## Minimum optical phonon frequency, maximum zone-centre phonon frequency without LO shift and mean nearest-neighbour distance across a set of crystals that contain tantalum

None of the values in this table are measured. The minimum optical phonon frequency, maximum zone-centre phonon frequency without LO shift and mean nearest-neighbour distance of these 8 crystals that contain tantalum come from MACE-MPA-0 calculations carried out in MACE 0.3.16.

```json
[
  {"crystal": "Ta2WSi6 (C222)", "min. optical phonon at Γ (cm⁻¹)": 130.1, "max. phonon at Γ, no LO shift (cm⁻¹)": 412.1, "mean nearest-neighbour distance (Å)": 2.561},
  {"crystal": "Ti2TaSi4Ge2 (C222)", "min. optical phonon at Γ (cm⁻¹)": 129.1, "max. phonon at Γ, no LO shift (cm⁻¹)": 362.1, "mean nearest-neighbour distance (Å)": 2.553},
  {"crystal": "ZrTaSi2 (Pm)", "min. optical phonon at Γ (cm⁻¹)": 69.2, "max. phonon at Γ, no LO shift (cm⁻¹)": 412.0, "mean nearest-neighbour distance (Å)": 2.538},
  {"crystal": "HfTa (P4/mmm)", "min. optical phonon at Γ (cm⁻¹)": 67.5, "max. phonon at Γ, no LO shift (cm⁻¹)": 85.2, "mean nearest-neighbour distance (Å)": 2.941},
  {"crystal": "TaP4 (C2/c)", "min. optical phonon at Γ (cm⁻¹)": 54.0, "max. phonon at Γ, no LO shift (cm⁻¹)": 380.8, "mean nearest-neighbour distance (Å)": 2.261},
  {"crystal": "TaVS5 (I4mm)", "min. optical phonon at Γ (cm⁻¹)": -94.0, "max. phonon at Γ, no LO shift (cm⁻¹)": 446.4, "mean nearest-neighbour distance (Å)": 2.250},
  {"crystal": "TaReB (Fmmm)", "min. optical phonon at Γ (cm⁻¹)": -108.3, "max. phonon at Γ, no LO shift (cm⁻¹)": 528.8, "mean nearest-neighbour distance (Å)": 2.396},
  {"crystal": "ScTaCd2O6 (P4/mmm)", "min. optical phonon at Γ (cm⁻¹)": -151.9, "max. phonon at Γ, no LO shift (cm⁻¹)": 760.7, "mean nearest-neighbour distance (Å)": 2.119}
]
```

If we sort the table by maximum zone-centre phonon frequency without LO shift, ScTaCd2O6 comes out on top with 760.7 cm⁻¹ and HfTa at the bottom with 85.2 cm⁻¹. As a rule, the crystals with a larger mean nearest-neighbour distance have a lower maximum zone-centre phonon frequency without LO shift, though the rule is not strict. Ta2WSi6 and TaP4 run against this: Ta2WSi6 has the larger mean nearest-neighbour distance (2.561 Å against 2.261 Å), yet its maximum zone-centre phonon frequency without LO shift is higher (412.1 cm⁻¹ against 380.8 cm⁻¹). A word on the signs in the phonon table: by convention, imaginary frequencies are listed as negative numbers, and any such mode means that the structure is not stable in this form.